# Table of band gaps for crystals of the CsCl type

This table holds the band gaps that I calculated for 7 crystals of the CsCl type. The calculations were done with r2SCAN+rVV10 in the unnamed code. I did not calculate the mean atomic mass. It is taken from the formula of each crystal.

| crystal | band gap (eV) | mean atomic mass (u) |
|---|---|---|
| KCl | 5.9 | 37.27 |
| CsCl | 5.8 | 84.18 |
| LiH | 1.1 | 3.97 |
| RbCl | 5.8 | 60.46 |
| LaN | 0.0 | 76.46 |
| NaF | 7.1 | 20.99 |
| MgO | 3.5 | 20.15 |

The mean atomic mass and the band gap do not appear to be related in any clear way here. Of all the crystals, NaF has the largest band gap, at 7.1 eV, and LaN has the smallest, at 0.0 eV. The mean band gap is 5.8 eV for the 3 crystals that contain chlorine and 2.9 eV for those that do not.